Listed here are the change in volume per atom and substitution energy of 9 point defects in crystals that contain germanium. All values were obtained from SevenNet-l3i5 calculations run in SevenNet.

```
crystal	crystal structure	defect	change in volume (%)	substitution energy (eV)
SiGeSn2	P3m1	P-doped, cell of 32 atoms	-0.154	0.07
Si3Ge2	C2/m	Ga-doped, cell of 30 atoms	0.406	0.13
SiGe6	R-3m	As-doped, cell of 42 atoms	0.254	0.22
Li2GePbSe4	I-4	Sn-doped, cell of 32 atoms	-0.069	0.43
SnGeSiC	P3m1	As-doped, cell of 36 atoms	-0.554	0.49
SiGeSn2O8	Cmmm	Sb-doped, cell of 48 atoms	2.258	1.01
ZnGeCS	I2_12_12_1	I-doped, cell of 32 atoms	2.627	1.51
GeSnO4	Cmmm	Cl-doped, cell of 24 atoms	7.247	2.78
GeSn3O8	Immm	P-doped, cell of 24 atoms	6.561	5.06
```

Change in volume per atom and substitution energy follow each other loosely: the crystals with a larger change in volume per atom are mostly those with a higher substitution energy. An exception is found for Ga-doped Si3Ge2 and As-doped SnGeSiC: Ga-doped Si3Ge2 has the larger change in volume per atom of the two (0.406 % against -0.554 %), yet its substitution energy is lower (0.13 eV against 0.49 eV). In terms of change in volume per atom, Cl-doped GeSnO4 comes out on top with 7.247 %, and As-doped SnGeSiC at the bottom with -0.554 %. All defects are taken as neutral, with energies given relative to the pure elements as the source and sink of atoms.